The density of states near the Fermi level and maximum atomic spin moment of 7 crystals that contain cobalt are listed below. They were computed with Quantum ESPRESSO, using PBE+D2. The crystal structures had been relaxed with PBE before these calculations. The mean atomic mass in the table was not calculated. It is taken from the formula.

```
crystal           DOS within 0.2 eV of the Fermi level (states/eV per atom)  mean atomic mass (u)  max. spin moment of an atom (μB)
ScCo4Si (P-6m2)                                                       1.163                    51                               1.4
YCo4Si (P-6m2)                                                        1.155                    59                               1.5
MnCo7 (Cmm2)                                                          1.106                    58                               2.7
MnCoNiPd (Pmmm)                                                       1.043                    70                               3.4
AlCoNi (P3m1)                                                         0.954                    48                               1.4
AlCoCu (P3m1)                                                         0.878                    50                               1.3
TiAlCo2 (P4/mmm)                                                      0.547                    48                               0.5
```

The table shows a link between the two properties. A larger maximum atomic spin moment mostly comes with a higher mean atomic mass. The tendency fails for AlCoNi and AlCoCu. Of the two, AlCoNi has the larger maximum atomic spin moment, with 1.4 μB against 1.3 μB. But the mean atomic mass of AlCoNi is lower: 48 u against 50 u.